Films with (11-20) faces: mean nearest-neighbour distance and minimum direct gap

Listed here are 11 films with (11-20) faces with their mean nearest-neighbour distance and minimum direct gap. The values come from calculations with PBEsol, run in VASP 6.6.1.

```
crystal            crystal structure                     film  mean nearest-neighbour distance (Å)  minimum direct gap (eV)
AlIn4AsP4(11-20)                 R3m                    8.3 Å                                2.481                    1.384
MgZn2HgS4(11-20)                P3m1                    3.9 Å                                2.303                    2.447
InAgS2(11-20)                   P3m1                    8.2 Å                                2.432                    0.904
MgSnPbSe3(11-20)                P3m1                    4.1 Å                                2.674                    2.061
CdSe(11-20)                 wurtzite                    6.4 Å                                2.589                    1.764
CsKPtC2(11-20)                     –  10 Å, Cs at the surface                                2.070                    0.871
LaLuO3(11-20)                   P3m1                    5.6 Å                                2.164                    2.880
ZnCdSe2(11-20)                   R3m                    4.1 Å                                2.423                    2.113
Al3GaBiAs3(11-20)                R3m                   10.3 Å                                2.483                    0.685
HfSiC2(11-20)                    R3m                    9.8 Å                                1.927                    0.949
MgZnTe2(11-20)                   R3m                    8.8 Å                                2.637                    2.089
```

The minimum direct gap ranges from 0.685 eV for Al3GaBiAs3(11-20) to 2.880 eV for LaLuO3(11-20). In this set, the mean nearest-neighbour distance does not follow the minimum direct gap in any recognizable way. A mean minimum direct gap of 2.216 eV holds for the 3 crystals that contain zinc. For the remaining crystals it is 1.437 eV.